**Films that contain magnesium: ionisation energy and electron affinity**

Listed below are 14 films that contain magnesium. For each, the ionisation energy and electron affinity were obtained by calculation with HSE06@PBE in GPAW 26.7.0. The geometries on which these values rest were obtained by relaxation with PBEsol.

| crystal | crystal structure | film | ionisation energy (eV) | electron affinity (eV) |
|---|---|---|---|---|
| MgSiN2(010) | Pna2_1 | 12.9 Å | 6.4 | 2.1 |
| CaMgS2(11-20) | R-3m | 5.7 Å | 5.0 | 2.5 |
| MgSnO2(010) | P2_1/m | 3.6 Å | 5.5 | 2.7 |
| MgCd3Se2S2(010) | Cm | 4.2 Å | 6.6 | 3.5 |
| Mg5Zn5Te4Se6(11-20) | – | 10 Å, Te at the surface | 6.3 | 3.2 |
| Mg2SnO4(100) | Pbam | 7.8 Å | 7.9 | 4.5 |
| MgZn3Se2S2(11-20) | P3m1 | 3.9 Å | 7.0 | 3.0 |
| Mg2CdO3(010) | Immm | 4.4 Å | 6.2 | 3.0 |
| Mg2Pt3O8(0001) | R-3m | 14.5 Å | 8.0 | 4.9 |
| Mg2As2O7(110) | C2/m | 5.1 Å | 9.1 | 3.8 |
| MgCdSeS(11-20) | P3m1 | 8.3 Å | 6.9 | 3.7 |
| MgZn2O3(010) | Imm2 | 19.4 Å | 7.7 | 4.4 |
| Mg2ZnO3(10-10) | P-3m1 | 5.2 Å | 6.9 | 4.1 |
| MgCd2HgSe4(010) | Cm | 4.3 Å | 6.3 | 3.6 |

The largest electron affinity in the table belongs to Mg2Pt3O8(0001), with 4.9 eV, and the smallest to MgSiN2(010), with 2.1 eV. A higher ionisation energy goes, as a rule, with a larger electron affinity. Of MgZn3Se2S2(11-20) and MgCd2HgSe4(010), it is MgZn3Se2S2(11-20) that has the higher ionisation energy (7.0 eV, against 6.3 eV for MgCd2HgSe4(010)). Its electron affinity, however, is smaller: 3.0 eV against 3.6 eV. Likewise, MgSiN2(010) has a higher ionisation energy than Mg2CdO3(010), at 6.4 eV compared with 6.2 eV, but the electron affinity of MgSiN2(010) (2.1 eV) is smaller than that of Mg2CdO3(010) (3.0 eV). Averaged over the 7 crystals that contain oxygen, the electron affinity is 3.9 eV, compared with 3.1 eV for the others.